Crystals that contain molybdenum and their band gaps

Calculations with VASP at the optB88-vdW level have now been completed for 14 crystals that contain molybdenum, and the table gives their band gaps. These results rest on structures relaxed earlier with rVV10. Only the mean atomic mass does not come from the calculations, since it follows directly from the formula.

```
crystal     structure  band gap (eV)  mean atomic mass (u)
VMoCl6          P-31m           0.00                    45
WMo3Te3Se5       P3m1           0.25                   104
WMo3Te6Se2       P3m1           0.25                   116
W3MoSe2S6        P3m1           0.39                    83
WMoTe4          P-3m1           0.74                   132
WMoTe4           Pmmn           0.78                   132
WMoSe4          P-3m1           0.84                    99
WMoS4           P-3m1           0.86                    68
WMo3S8          P-6m2           0.87                    61
WMoO6          P2_1/m           1.30                    47
WMoO6              Pm           1.43                    47
MoO3           P2_1/c           1.74                    36
MoO3             Pnma           1.85                    36
MoO3           P2_1/m           1.86                    36
```

Ranked by band gap, MoO3 (P2_1/m) stands at the top with 1.86 eV and VMoCl6 at the bottom with 0.00 eV. Crystals with a larger band gap mostly have a lower mean atomic mass, though not in every case. Against this trend, WMoSe4 has a larger band gap than VMoCl6 (0.84 eV and 0.00 eV), but its mean atomic mass of 99 u is higher than the 45 u of VMoCl6. Along WMoS4 0.86 eV, WMoSe4 0.84 eV, WMoTe4 (P-3m1) 0.74 eV, one element is replaced by the next one down its group, and the band gap goes down at each step. Taking the 5 crystals that contain oxygen separately, their mean band gap is 1.64 eV, and that of the others 0.55 eV.